### Formation energy and density of states near the Fermi level, computed for crystals of four elements

For 8 crystals of four elements, this entry gives formation energy and density of states near the Fermi level as obtained from LDA calculations in SIESTA 5.4.2. The column of mean atomic masses is taken from the formulas and not from the calculations.

| crystal | structure | formation energy (eV/atom) | mean atomic mass (u) | DOS within 0.2 eV of the Fermi level (states/eV per atom) |
|---|---|---|---|---|
| AlB4PN4 | R3m | −1.149 | 15.72 | 0.05 |
| TiAlCN | P4/mmm | −1.233 | 25.22 | 0.06 |
| TiCrAlC | P-3m1 | −0.505 | 34.71 | 0.46 |
| Si3Ge2SnC2 | Cm | 0.297 | 46.53 | 0.24 |
| HfTiCuAs3 | Pmm2 | −0.648 | 85.78 | 0.45 |
| TaReSeS3 | P3m1 | −0.867 | 90.39 | 0.76 |
| ZrTa2NbSi2 | Fmm2 | −0.645 | 100.37 | 0.61 |
| Ir3Mo3SiGe2 | P-6 | −0.212 | 115.32 | 0.90 |

A higher mean atomic mass goes, on the whole, with a higher density of states near the Fermi level. Against the trend, Si3Ge2SnC2 combines a higher mean atomic mass than TiCrAlC (46.53 u versus 34.71 u) with a lower density of states near the Fermi level (0.24 states/eV per atom versus 0.46 states/eV per atom). Ir3Mo3SiGe2 shows the highest density of states near the Fermi level in the table (0.90 states/eV per atom), while AlB4PN4 shows the lowest (0.05 states/eV per atom). Among the 3 crystals that contain aluminium, the density of states near the Fermi level averages 0.19 states/eV per atom. The remaining crystals average 0.59 states/eV per atom.